Listed here are 7 crystals of three elements together with their minimum direct gaps. The calculations used vdW-DF-cx as implemented in Quantum ESPRESSO. Geometries come from a prior relaxation with r2SCAN+rVV10. Mean atomic masses come straight from the formulas, not from the calculations.

| crystal | mean atomic mass (u) | minimum direct gap (eV) |
|---|---|---|
| SnSb2Te4 (R-3m) | 124.66 | 0.234 |
| InB2N3 (Fmm2) | 29.74 | 2.985 |
| AlB2N3 (Fmm2) | 15.10 | 3.612 |
| WMo3Te8 (Imm2) | 124.37 | 0.949 |
| ScB2N3 (Fmm2) | 18.10 | 2.088 |
| GaB2N3 (Fmm2) | 22.23 | 3.558 |
| Sc4GeTe7 (P-3m1) | 95.47 | 1.062 |

The largest minimum direct gap in the table belongs to AlB2N3, at 3.612 eV, and the smallest to SnSb2Te4, at 0.234 eV. On the whole, minimum direct gap runs against mean atomic mass: where the mean atomic mass is higher, the minimum direct gap tends to be smaller. Compare InB2N3 with ScB2N3. InB2N3 has the higher mean atomic mass, 29.74 u against 18.10 u, and still its minimum direct gap of 2.985 eV is larger than the 2.088 eV of ScB2N3. The 3 crystals that contain tellurium have a mean minimum direct gap of 0.748 eV, the others one of 3.061 eV. Along the series AlB2N3 3.612 eV, GaB2N3 3.558 eV, InB2N3 2.985 eV, where one element moves down its group, the minimum direct gap falls at each step.